Calculations with PBEsol in GPAW supply the density and volume per atom of 13 crystals of space group P-6m2, and these values make up the table below. The column of mean atomic masses is derived from the formulas and not from the calculations.

| crystal | mean atomic mass (u) | density (g/cm³) | volume per atom (Å³) |
|---|---|---|---|
| VMoB4 | 31.69 | 6.102 | 8.6 |
| MnAlIn2O6 | 40.76 | 6.017 | 11.2 |
| Ni3Si2 | 46.45 | 6.558 | 11.8 |
| Cr4AlSnC2 | 47.21 | 6.736 | 11.6 |
| ZrNbN2 | 53.04 | 8.017 | 11.0 |
| MnFe3 | 55.62 | 9.190 | 10.0 |
| MgZn7 | 60.25 | 6.823 | 14.7 |
| HfNi6Si3Ge3 | 64.06 | 8.454 | 12.6 |
| InSb2P3 | 75.21 | 4.847 | 25.8 |
| W2MoN3 | 84.28 | 13.961 | 10.0 |
| LiIn7 | 101.34 | 6.962 | 24.2 |
| BaLu2Ti | 133.78 | 7.913 | 28.1 |
| InAgPb2 | 159.27 | 9.738 | 27.2 |

A general tendency may be observed here: the larger the volume per atom, the higher, as a rule, the mean atomic mass. Consider, as a counterexample, Ni3Si2 and W2MoN3. The volume per atom is 11.8 Å³ for Ni3Si2 and 10.0 Å³ for W2MoN3, whereas the mean atomic mass is 46.45 u and 84.28 u, so the mean atomic mass of Ni3Si2 is lower despite its larger volume per atom. MnAlIn2O6 and MnFe3 provide another counterexample. With 11.2 Å³ against 10.0 Å³, MnAlIn2O6 has the larger volume per atom of the two, but its mean atomic mass, 40.76 u, is lower than the value of 55.62 u for MnFe3. For the 4 crystals that contain indium, the mean volume per atom amounts to 22.1 Å³, compared with 13.2 Å³ for the remainder of the table. Among these crystals, BaLu2Ti has the largest volume per atom and VMoB4 the smallest.